The band gaps of 14 crystals that contain germanium, calculated at the HSE06+D3(BJ) level with VASP 6.6.1, are listed in the table. All calculations were carried out on structures previously relaxed with PBE. The mean atomic mass column is determined by the formula of each crystal, not by the calculations.

```json
[
  {"crystal": "Hg2GeSe4", "structure": "I-4", "mean atomic mass (u)": 113, "band gap (eV)": 1.189},
  {"crystal": "MgHgGeSe4", "structure": "I-4", "mean atomic mass (u)": 88, "band gap (eV)": 1.647},
  {"crystal": "ZnGeAs2", "structure": "Pna2_1", "mean atomic mass (u)": 72, "band gap (eV)": 0.832},
  {"crystal": "ZnCdGe2O6", "structure": "R3", "mean atomic mass (u)": 42, "band gap (eV)": 3.399},
  {"crystal": "ZnGeN2", "structure": "Pna2_1", "mean atomic mass (u)": 42, "band gap (eV)": 2.952},
  {"crystal": "ZnGeN2", "structure": "R3m", "mean atomic mass (u)": 42, "band gap (eV)": 0.274},
  {"crystal": "Ge3N4", "structure": "P6_3/m", "mean atomic mass (u)": 39, "band gap (eV)": 3.228},
  {"crystal": "Zn4Si2GeSnN8", "structure": "P1", "mean atomic mass (u)": 39, "band gap (eV)": 3.247},
  {"crystal": "SiGe3O8", "structure": "P-4m2", "mean atomic mass (u)": 31, "band gap (eV)": 5.245},
  {"crystal": "Si2Ge2SN4O", "structure": "Cm", "mean atomic mass (u)": 31, "band gap (eV)": 4.835},
  {"crystal": "SiGeO4", "structure": "F-43m", "mean atomic mass (u)": 27, "band gap (eV)": 6.048},
  {"crystal": "Si2GeO6", "structure": "C222", "mean atomic mass (u)": 25, "band gap (eV)": 6.195},
  {"crystal": "Si3GeO8", "structure": "Cmmm", "mean atomic mass (u)": 24, "band gap (eV)": 5.587},
  {"crystal": "Si5GeN8", "structure": "Pm", "mean atomic mass (u)": 23, "band gap (eV)": 5.480}
]
```

In most cases, the mean atomic mass is lower where the band gap is larger. An exception is provided by MgHgGeSe4 and ZnGeN2 (R3m): MgHgGeSe4 has the larger band gap (1.647 eV against 0.274 eV), yet its mean atomic mass is higher (88 u against 42 u). A further exception was found for ZnCdGe2O6 and Ge3N4. The larger band gap was obtained for ZnCdGe2O6 (3.399 eV against 3.228 eV), yet its mean atomic mass (42 u) is higher than that of Ge3N4 (39 u).